### Mean nearest-neighbour distance and density for a set of crystals that contain zinc

The mean nearest-neighbour distance and density listed here for 18 crystals that contain zinc are calculated values (PET-MAD-S 1.6, UPET). Mean atomic masses come from the chemical formulas, not from the calculations.

```
crystal	mean nearest-neighbour distance (Å)	density (g/cm³)	mean atomic mass (u)
ZnGaCuSb2 (Pmmm)	2.6797	6.92	88.4
Mg4Zn2CdHgS8 (Cm)	2.4050	3.67	49.8
ZnSiSb2 (I-42d)	2.6037	5.09	84.2
Zn2TeS (P6_3mc)	2.4198	5.03	72.6
ZnHgSe2 (R3m)	2.5118	6.75	106.0
ZnSnN2 (P-6m2)	2.1042	6.89	53.0
ZnSe (P6_3/mmc)	2.4214	5.31	72.2
ZnSiCl6 (R-3)	2.2642	3.12	38.3
SrZn2 (cubic Laves)	3.0451	5.37	72.8
Mg2Zn3Te5 (Imm2)	2.6771	4.81	88.3
Zn3SeS2 (I-4m2)	2.3612	4.56	56.5
Zn2GeSnN4 (Pc)	1.9463	6.33	47.3
ZnBePb2As4 (I-42m)	2.4212	6.51	98.6
Ti3TaZn2Si2 (Cmcm)	2.6546	7.13	63.9
LaZnAg (P-6m2)	2.8840	7.34	104.1
Zn3TeSeS (P3m1)	2.4279	5.12	72.5
ZnGa4CdSe8 (C2)	2.4200	5.12	77.7
ZnAgP (half-Heusler)	2.5745	6.45	68.1
```

A larger mean nearest-neighbour distance generally goes with a higher mean atomic mass here, though not in every case. An exception: SrZn2 has a larger mean nearest-neighbour distance than ZnHgSe2 (3.0451 Å against 2.5118 Å), yet its mean atomic mass is lower (72.8 u against 106.0 u). The same deviation occurs for Ti3TaZn2Si2 and ZnBePb2As4. With 2.6546 Å against 2.4212 Å, Ti3TaZn2Si2 has the larger mean nearest-neighbour distance, yet its mean atomic mass of 63.9 u is lower than the 98.6 u of ZnBePb2As4. Although Mg4Zn2CdHgS8 and ZnGa4CdSe8 almost match in mean nearest-neighbour distance, at 2.4050 Å and 2.4200 Å, their mean atomic masses differ clearly, at 49.8 u and 77.7 u. No crystal in the table exceeds SrZn2 in mean nearest-neighbour distance (3.0451 Å), and none falls below Zn2GeSnN4 (1.9463 Å).